Computed surface energy and mean nearest-neighbour distance of selected films that contain germanium

Listed are 15 films that contain germanium with their surface energy and mean nearest-neighbour distance, as calculated by PBEsol in VASP.

\begin{tabular}{lrrrr}
\hline
crystal & crystal structure & film & surface energy (J/m²) & mean nearest-neighbour distance (Å) \\
\hline
Pd2SiGe(100) & P2\_1 & 9.8 Å & 0.8 & 2.465 \\
SnGeSiC(11-20) & R3m & 3.7 Å & 0.9 & 2.004 \\
TiGeO4(100) & I-4m2 & 7.4 Å & 0.8 & 1.827 \\
SiGeSn2(010) & Fmm2 & 5.3 Å & 0.5 & 2.609 \\
FeGe2(101) & I4/mcm & 9.4 Å & 1.3 & 2.425 \\
GeTe2O6(010) & P2\_1/c & 10.3 Å & 0.8 & 1.896 \\
NiGe(010) & Pnma & 3.5 Å & 1.5 & 2.356 \\
GeSnSb2Te3Se2(010) & Cm & 8.9 Å & 0.3 & 2.772 \\
LaAuGe(11-20) & P6\_3mc & 4.5 Å & 1.3 & 2.754 \\
PdPtSiGe(010) & P2\_1/m & 3.6 Å & 1.2 & 2.404 \\
SiGePbC(11-20) & P3m1 & 7.6 Å & 0.8 & 2.067 \\
NiIrSiGe(110) & Pmm2 & 4.5 Å & 1.3 & 2.385 \\
NiPdGe(100) & P4/nmm & 9.0 Å & 1.8 & 2.379 \\
HfGeO4(100) & Cmmm & 9.8 Å & 1.1 & 1.903 \\
Ni2SiGe(010) & P2\_1/m & 6.8 Å & 1.9 & 2.269 \\
\hline
\end{tabular}

The surface energy is highest for Ni2SiGe(010), with 1.9 J/m², and lowest for GeSnSb2Te3Se2(010), with 0.3 J/m². A clear connection between the surface energy and the mean nearest-neighbour distance is not apparent in these data. The 4 crystals that contain nickel have a mean surface energy of 1.6 J/m², the others one of 0.9 J/m².